# Calculated band gap and volume per atom for crystals of space group Imm2 that contain phosphorus

Values of band gap and volume per atom for 9 crystals of space group Imm2 that contain phosphorus. They were calculated in SIESTA 5.4.2 with PBEsol+D3(BJ).

```
crystal    band gap (eV)  volume per atom (Å³)
Al2BP3              0.66                  17.0
Ga3AsPN             0.00                  17.5
Al2GaP3             1.41                  20.1
Al2InP3             1.38                  21.6
Al3As2P             1.32                  21.8
In3AsPN             0.00                  22.3
Ga7Sb4P3            0.19                  24.4
Al7Sb4P3            0.63                  24.8
AlIn2As2P           0.68                  25.1
```

Volume per atom ranges from 17.0 Å³ for Al2BP3 to 25.1 Å³ for AlIn2As2P. No clear trend connects volume per atom with band gap for these crystals. Calculated with PBEsol+D3(BJ), band gaps usually come out too small compared with measurement.